## How point defects in crystals that contain germanium compare in maximum shift of a host atom, defect formation energy and outward shift of the neighbours

For 13 point defects in crystals that contain germanium, we calculated the maximum shift of a host atom, defect formation energy and outward shift of the neighbours. The calculations used PET-OMAD-S and were carried out in UPET 0.3.1.

| crystal | crystal structure | defect | max. shift of a host atom (Å) | defect formation energy (eV) | mean outward shift of neighbours (Å) |
|---|---|---|---|---|---|
| Si2GeC | P3m1 | Ge-on-C antisite (site 2 of 2), cell of 32 atoms | 0.63 | 0.58 | 0.28 |
| SiGe2Sn3 | P3m1 | Ge vacancy (next to 1 Ge and 3 Si), cell of 23 atoms | 2.00 | 1.33 | -0.56 |
| Si5Ge2C3 | R3m | C vacancy (site 3 of 3), cell of 29 atoms | 1.32 | -1.10 | -0.24 |
| Si2Ge | Cm | Si-on-Ge antisite (site 3 of 4), cell of 36 atoms | 0.04 | -0.05 | -0.03 |
| Si3Ge3N8 | P-6 | Si-on-Ge antisite, cell of 28 atoms | 0.09 | -2.43 | -0.08 |
| Si3Ge3SnC | P3m1 | C-on-Si antisite (site 1 of 3), cell of 32 atoms | 0.30 | 1.93 | -0.27 |
| SiGe | P3m1 | Si-on-Ge antisite (next to 4 Ge), cell of 54 atoms | 0.04 | -0.03 | -0.04 |
| Si2GeN4 | Imma | Si vacancy (6-fold site), cell of 27 atoms | 0.61 | 8.69 | 0.37 |
| ZrTiSi2Ge2 | F222 | Zr-on-Ti antisite, cell of 36 atoms | 0.07 | -0.31 | 0.05 |
| Si4Ge2SnC3 | R3m | C-on-Ge antisite (3-fold site), cell of 30 atoms | 0.36 | -0.52 | -0.35 |
| Si5GeSnC | Cm | Ge-on-C antisite, cell of 32 atoms | 0.40 | -1.31 | 0.38 |
| Si7Ge | R3 | Si-on-Ge antisite, cell of 32 atoms | 0.06 | -0.17 | -0.05 |
| Ge2Sb4Te5Se3 | – | Sb vacancy (site 2 of 4), sheet, cell of 27 atoms | 0.51 | 0.61 | -0.21 |

Sorting the crystals by maximum shift of a host atom does not sort them by defect formation energy in any recognisable way. The defects are all neutral. Their energies are given for atoms exchanged with the pure elements.